### Crystals of space group Fm-3m: net spin moments per atom

Here are 11 crystals of space group Fm-3m with their net spin moments per atom. The values come from AM05 calculations run in VASP 6.6.1. The mean atomic mass is simply taken from each formula and isn't part of the calculated results.

\begin{tabular}{lrr}
\hline
crystal & net moment per atom (μB) & mean atomic mass (u) \\
\hline
GaFe3 & 1.481 & 59.31 \\
AlFe3 & 1.462 & 48.63 \\
Fe3Si & 1.224 & 48.91 \\
FeNi3 & 1.090 & 57.98 \\
AlInFe6C2 & 0.620 & 50.09 \\
Sr2FeRuO6 & 0.590 & 42.81 \\
In2Co6CN & 0.408 & 60.93 \\
Sr2FeBiO6 & 0.292 & 53.61 \\
Cs2MoCl6 & 0.222 & 63.83 \\
Sr2TiFeO6 & 0.200 & 37.49 \\
Ti3Mo & 0.001 & 59.89 \\
\hline
\end{tabular}

There is no clear trend linking net spin moment per atom to mean atomic mass among these crystals. GaFe3 has the largest net spin moment per atom in the table at 1.481 μB, and Ti3Mo the smallest at 0.001 μB. The mean atomic mass hardly differs between GaFe3 (59.31 u) and Ti3Mo (59.89 u), yet the net spin moment per atom does: 1.481 μB against 0.001 μB. Calculations like these don't tell us whether all of these crystals can actually be made. Some of them exist only on paper.